# Distance to the site's neighbours and density of states near the Fermi level for a set of tin-doped crystals

Listed here are distance to the site's neighbours and density of states near the Fermi level for 9 tin-doped crystals. They were obtained from calculations with VASP at the PBE+D3(BJ) level.

| crystal | crystal structure | defect | mean distance to neighbours (Å) | DOS within 0.4 eV of the Fermi level (states/eV per atom) |
|---|---|---|---|---|
| ZrHf2TaSe8 | P2/m | Sn-doped, cell of 24 atoms | 2.72 | 0.3 |
| TiMoTe2S2 | P3m1 | Sn-doped, cell of 24 atoms | 2.53 | 0.4 |
| Pt3Se4S2 | P-3m1 | Sn-doped, cell of 36 atoms | 2.67 | 0.2 |
| RhAsI | P3m1 | Sn-doped, cell of 27 atoms | 2.61 | 0.5 |
| GaTe | P6_3/mmc | Sn-doped, cell of 32 atoms | 2.82 | 0.1 |
| PtSe2 | CdI2 type | Sn-doped, +2.4% biaxial strain in the (0001) plane, cell of 27 atoms | 2.70 | 0.3 |
| TaBiS4 | P-6m2 | Sn-doped, cell of 24 atoms | 2.58 | 0.6 |
| VBiS4 | P-6m2 | Sn-doped, cell of 24 atoms | 2.58 | 0.7 |
| NbSbS4 | P-6m2 | Sn-doped, cell of 24 atoms | 2.66 | 0.5 |

The distance to the site's neighbours and the density of states near the Fermi level broadly move in opposite directions: a larger distance to the site's neighbours usually comes with a lower density of states near the Fermi level. The tendency does not hold for Sn-doped ZrHf2TaSe8 compared with Sn-doped Pt3Se4S2. With a larger distance to the site's neighbours (2.72 Å, against 2.67 Å for Sn-doped Pt3Se4S2), Sn-doped ZrHf2TaSe8 has a higher density of states near the Fermi level, 0.3 states/eV per atom against 0.2 states/eV per atom. With almost equal distances to the site's neighbours, 2.67 Å for Sn-doped Pt3Se4S2 and 2.66 Å for Sn-doped NbSbS4, the two crystals differ clearly in density of states near the Fermi level, at 0.2 states/eV per atom and 0.5 states/eV per atom.